### Crystals that contain silver: formation energy and density of states at the Fermi level

Here we collect the formation energy and density of states at the Fermi level of 14 crystals that contain silver. The values come from calculations with PBE, run in GPAW.

\begin{tabular}{lrr}
\hline
crystal & formation energy (eV/atom) & DOS at the Fermi level (states/eV per atom) \\
\hline
Ag3Au3Sn2 (Pm) & -0.070 & 0.31 \\
ScZn3Ag4 (Im-3m) & -0.037 & 0.51 \\
Lu3ScAg4 (Im-3m) & -0.314 & 0.60 \\
ScCd3Ag4 (Im-3m) & -0.075 & 0.51 \\
Mg3ScAg4 (Im-3m) & -0.219 & 0.62 \\
GaFe2Cu2Ag3 (Pmmm) & 0.239 & 1.08 \\
InFeAgPd (F-43m) & 0.013 & 0.63 \\
GaCu2Ag3Pd2 (Pmmm) & -0.152 & 0.22 \\
MnInAgPd (F-43m) & -0.121 & 0.48 \\
Ag2Pd (Immm) & -0.053 & 0.30 \\
NiAg (R-3m) & 0.276 & 1.04 \\
GaNi2Cu2Ag3 (Pmmm) & 0.037 & 0.31 \\
InCuAgPd (F-43m) & -0.166 & 0.34 \\
InAgPdRe (F-43m) & 0.520 & 0.49 \\
\hline
\end{tabular}

Knowing the density of states at the Fermi level of a crystal here says little about its formation energy.